For 14 crystals of space group R3m I computed the maximum atomic spin moments with r2SCAN. The calculations were carried out in the unnamed code, and the table summarizes the results. For the geometries, I used structures relaxed beforehand with a different method, PBE. The mean atomic mass follows from the formula and does not depend on the calculations.

| crystal | mean atomic mass (u) | max. spin moment of an atom (μB) |
|---|---|---|
| MnZnSe2 | 69.6 | 4.349 |
| MnGaInO4 | 43.4 | 4.008 |
| GaInFeO4 | 43.5 | 3.482 |
| CrAgTe2 | 103.8 | 3.207 |
| FeCoNiPd | 70.0 | 3.086 |
| FeCoNiPt | 92.1 | 3.079 |
| NaLiMgMn3O8 | 24.8 | 2.580 |
| HfTi4Cr2N7 | 40.9 | 2.297 |
| Co3Ni2Pt3 | 109.9 | 2.156 |
| Co3Ni2Pd2 | 72.4 | 2.077 |
| AlCo8W3 | 87.5 | 1.775 |
| Nb3AlCo8 | 64.8 | 1.579 |
| Ti4CrFe2Ir | 68.4 | 1.066 |
| RuBiO3 | 71.6 | 0.610 |

In this table I find no clear relation between the mean atomic mass and the maximum atomic spin moment.